Computed change in volume per atom, distance to the site's neighbours and density of states near the Fermi level for point defects in crystals that contain zirconium

Using SIESTA 5.4.2 with LDA, the change in volume per atom, distance to the site's neighbours and density of states near the Fermi level were calculated for 9 point defects in crystals that contain zirconium, and the results are collected below.

| crystal | crystal structure | defect | change in volume (%) | mean distance to neighbours (Å) | DOS within 0.4 eV of the Fermi level (states/eV per atom) |
|---|---|---|---|---|---|
| ZrMo2 | cubic Laves | 12.5% Hf | −0.299 | 3.13 | 0.6 |
| ZrTaPb2O6 | P4/mmm | 8.33% N | 0.444 | 1.93 | 0.3 |
| Zr2N | rutile | 12.5% O | −0.166 | 2.25 | 0.5 |
| ZrMoS4 | P-6m2 | V-doped, cell of 24 atoms | −3.252 | 2.36 | 0.3 |
| ZrWSb2Cl2 | P-6m2 | 25% Se | 1.581 | 2.60 | 0.6 |
| ZrHfMo4 | F-43m | 25% Cr | −4.735 | 2.58 | 0.7 |
| Zr2AlN | P6_3/mmc | 25% O | −0.453 | 2.28 | 0.4 |
| ZrAl3 | I4/mmm | 8.33% Zn | −0.708 | 2.88 | 0.3 |
| ZrSnSe2S2 | P2/m | 25% Cl, +3% biaxial strain in the (100) plane | 2.193 | 2.76 | 0.2 |

In terms of distance to the site's neighbours, ZrMo2 with 12.5% Hf (3.13 Å) and ZrTaPb2O6 with 8.33% N (1.93 Å) mark the two ends of the range. The density of states near the Fermi level and the distance to the site's neighbours of these crystals do not appear to be related in any systematic way.